# Crystals with the antifluorite structure, with calculated mean nearest-neighbour distance, heat capacity at 300 K, entropy at 298 K and Grüneisen parameter

This page collects calculated values of mean nearest-neighbour distance, heat capacity at 300 K, entropy at 298 K and Grüneisen parameter for 9 crystals with the antifluorite structure. All calculations were carried out in VASP 6.6.1 with PBEsol.

```
crystal	mean nearest-neighbour distance (Å)	isobaric heat capacity at 300 K (J/(K·mol of atoms))	entropy at 298 K (J/(K·mol of atoms))	Grüneisen parameter at 300 K
Ru2P	2.38	23.5	29.1	2.034
Pd2Si	2.45	23.5	30.3	1.990
Ga2Pd	2.55	24.7	39.4	1.671
Mg2Pb	2.96	24.5	38.1	1.500
Rb2S	3.32	25.3	47.2	1.391
K2S	3.18	24.9	39.5	1.348
Mg2Si	2.74	22.8	25.4	1.348
K2Te	3.51	25.3	48.2	1.289
Li2Te	2.79	22.9	29.6	1.152
```

Among the crystals listed, K2Te has the largest mean nearest-neighbour distance, at 3.51 Å, while Ru2P has the smallest, at 2.38 Å. A larger mean nearest-neighbour distance usually goes with a higher entropy at 298 K in this table. Mg2Si and Pd2Si run counter to this tendency. Mg2Si has the larger mean nearest-neighbour distance of the two, 2.74 Å against 2.45 Å, but a lower entropy at 298 K, 25.4 J/(K·mol of atoms) against 30.3 J/(K·mol of atoms).